# Calculated ionisation energy, electron affinity and band gap: single layers

Here we have 9 single layers, and for each one the table lists the ionisation energy, electron affinity and band gap, all calculated with RPBE+D3 in VASP 6.6.1. For the structures, we used ones already relaxed with PBE+D3(BJ), a separate method from the one used here.

```
crystal	ionisation energy (eV)	electron affinity (eV)	band gap (eV)
As2Se3	5.038	4.218	0.82
Bi2Te3	5.283	4.154	1.13
BaSnF4	5.465	1.375	4.09
SiGe2P3	5.576	3.791	1.79
SnSeS	6.043	5.031	1.01
ZnCdBr4	7.001	3.524	3.48
MgCdBr2Cl2	7.204	3.447	3.76
LiBiCl4	7.376	4.338	3.04
ZnCdCl4	7.759	3.490	4.27
```

If we look down the band gap column, ZnCdCl4 has the largest band gap, 4.27 eV, while As2Se3 has the smallest band gap, 0.82 eV. Broadly, crystals with a larger band gap have a smaller electron affinity, though not every pair follows this. Not every pair fits. With 3.04 eV, LiBiCl4 has a larger band gap than Bi2Te3 (1.13 eV), and still its electron affinity of 4.338 eV is larger than that of Bi2Te3, 4.154 eV. If we take just the 3 crystals that contain cadmium, their band gap averages 3.84 eV, against 1.98 eV for the other crystals.